Computed mean nearest-neighbour distance, surface energy and density of states near the Fermi level for films with (100) faces

For 11 films with (100) faces, the mean nearest-neighbour distance, surface energy and density of states near the Fermi level given below were calculated at the PBEsol level using GPAW 26.7.0.

```
crystal          crystal structure    film  mean nearest-neighbour distance (Å)  surface energy (J/m²)  DOS within 0.2 eV of the Fermi level (states/eV per atom)
Hf2GaSi(100)                Pmn2_1   3.7 Å                                 2.64                    2.1                                                        1.1
InCu2Au2Sn(100)               I4mm   4.0 Å                                 2.60                    1.0                                                        0.5
MnAlGe(100)                 P4/nmm   5.8 Å                                 2.49                    1.7                                                        0.8
RuB2(100)                     Pmmn   4.3 Å                                 1.86                    3.1                                                        0.5
TiSi2(100)                    Fddd   4.8 Å                                 2.45                    2.2                                                        0.6
TiNbCu2(100)                  P2/m   9.6 Å                                 2.61                    2.4                                                        1.1
TiSi(100)                     Cmmm  10.9 Å                                 2.61                    1.7                                                        0.6
MoSiGe(100)                   Pnma  12.4 Å                                 2.52                    2.3                                                        0.4
TiSe(100)                     Pnma  12.8 Å                                 2.54                    1.8                                                        1.0
CuPd3(100)                  I4/mmm   7.6 Å                                 2.64                    1.9                                                        1.4
PdPtSiGe(100)               Pmn2_1   5.3 Å                                 2.41                    1.5                                                        0.5
```

The table shows a tendency for mean nearest-neighbour distance and density of states near the Fermi level to increase together: where the mean nearest-neighbour distance is larger, the density of states near the Fermi level is mostly higher. The tendency does not hold for InCu2Au2Sn(100) and MnAlGe(100). Although InCu2Au2Sn(100) has a larger mean nearest-neighbour distance (2.60 Å, against 2.49 Å for MnAlGe(100)), its density of states near the Fermi level of 0.5 states/eV per atom is lower than the 0.8 states/eV per atom of MnAlGe(100). TiSi(100) and CuPd3(100) have nearly the same mean nearest-neighbour distance (2.61 Å and 2.64 Å) but clearly different values of density of states near the Fermi level (0.6 states/eV per atom and 1.4 states/eV per atom).